10 films with (001) faces that contain selenium are listed below with their band gap and surface energy. All values were calculated with PBE in GPAW.

```
crystal       crystal structure    film  band gap (eV)  surface energy (J/m²)
KSbSe2(001)                P2/c   6.3 Å            1.1                  0.103
Ag2Se(001)           P2_12_12_1   7.7 Å            0.5                  0.156
PbSe(001)             rock salt  15.5 Å            0.7                  0.186
NaBiSe2(001)              Fd-3m  15.1 Å            1.4                  0.218
CsBSe3(001)              P2_1/c  12.2 Å            1.6                  0.225
Na3PSe4(001)            P-42_1c  11.2 Å            1.5                  0.226
BaSe(001)             rock salt   6.7 Å            2.1                  0.273
CuSe2(001)                 Pnnm   9.5 Å            0.0                  0.329
CaSe(001)             rock salt   8.9 Å            2.3                  0.369
NiAsSe(001)               P2_13   5.9 Å            0.0                  0.498
```

Sorting by the band gap gives no recognizable order in the surface energy. NiAsSe(001) has the highest surface energy in the table (0.498 J/m²), and KSbSe2(001) has the lowest surface energy (0.103 J/m²).